Calculated mean nearest-neighbour distance and effective electron mass of crystals of space group Cmmm

Below are calculated mean nearest-neighbour distance and effective electron mass for 13 crystals of space group Cmmm. The method throughout is rev-vdW-DF2, and the code is CP2K 2026.2. We list the mean atomic mass for reference only, since it comes from the formula and not from the calculations.

| crystal | mean atomic mass (u) | mean nearest-neighbour distance (Å) | electron mass (mₑ) |
|---|---|---|---|
| Ti3GeO8 | 28.69 | 1.94 | 0.827 |
| CaBrCl | 51.81 | 2.78 | 0.586 |
| Hf3GeO8 | 61.34 | 2.00 | 0.552 |
| K2Ca2BrCl5 | 41.55 | 2.84 | 0.440 |
| Rb2Ca2BrCl5 | 50.82 | 2.89 | 0.405 |
| Si3GeO8 | 23.74 | 1.79 | 0.393 |
| SrBrCl | 67.66 | 2.94 | 0.389 |
| Na6BrCl5 | 32.92 | 2.81 | 0.379 |
| Cs2Ca2BrCl5 | 60.31 | 2.94 | 0.374 |
| SnBrCl | 78.02 | 2.91 | 0.305 |
| SnSiO4 | 35.13 | 1.85 | 0.237 |
| ScInN2 | 46.95 | 2.25 | 0.169 |
| GeSn3O8 | 46.40 | 2.00 | 0.131 |

The effective electron mass ranges from 0.131 mₑ for GeSn3O8 up to 0.827 mₑ for Ti3GeO8. As far as this table goes, the mean atomic mass and the effective electron mass are not related in any obvious way. Look at K2Ca2BrCl5 0.440 mₑ, Rb2Ca2BrCl5 0.405 mₑ, Cs2Ca2BrCl5 0.374 mₑ. One element is swapped for the next one down its group each time, and the effective electron mass decreases at every step. Whether all of these crystals can be made is not something these calculations reveal. Some of them exist only on paper.